Films with (11-20) faces: ionisation energy, electron affinity and minimum direct gap

Below are 11 films with (11-20) faces. For each one the table gives the ionisation energy, electron affinity and minimum direct gap, as calculated with PW91 in GPAW 26.7.0. The geometries come from an earlier relaxation with PBEsol.

```
crystal              crystal structure                    film  ionisation energy (eV)  electron affinity (eV)  minimum direct gap (eV)
Ga2InAs2P(11-20)                  P3m1                   6.1 Å                   5.168                     4.7                     0.69
ZnHgSeS(11-20)                    P3m1                   8.0 Å                   5.678                     4.3                     1.34
GaAlAs2(11-20)                     R3m                  10.0 Å                   5.055                     4.3                     1.16
GeTe(11-20)                        R3m                  10.4 Å                   4.731                     4.2                     0.62
GaInBP3(11-20)                    P3m1                   3.7 Å                   5.377                     3.7                     1.68
Zn2TeSe(11-20)                     R3m                   8.3 Å                   5.435                     3.7                     1.77
ZnCd2Te3(11-20)                   P3m1                   9.0 Å                   5.270                     3.6                     1.65
Sc5Al3In2N10(11-20)                  –  8 Å, In at the surface                   3.683                     3.4                     0.47
LiTaO3(11-20)                      R3c                   5.1 Å                   6.340                     2.6                     3.79
BeO(11-20)                    wurtzite                   5.4 Å                   7.370                     1.5                     5.83
SrCaF4(11-20)                     R-3m                   7.9 Å                   6.719                     1.1                     5.57
```

Of all entries, BeO(11-20) has the highest ionisation energy at 7.370 eV, and Sc5Al3In2N10(11-20) has the lowest ionisation energy at 3.683 eV. A larger minimum direct gap mostly comes with a higher ionisation energy in this table, though not in every case. Exceptions exist. For GaInBP3(11-20), the minimum direct gap is 1.68 eV and the ionisation energy 5.377 eV, for ZnHgSeS(11-20) they are 1.34 eV and 5.678 eV, so the minimum direct gap of GaInBP3(11-20) is larger while its ionisation energy is lower.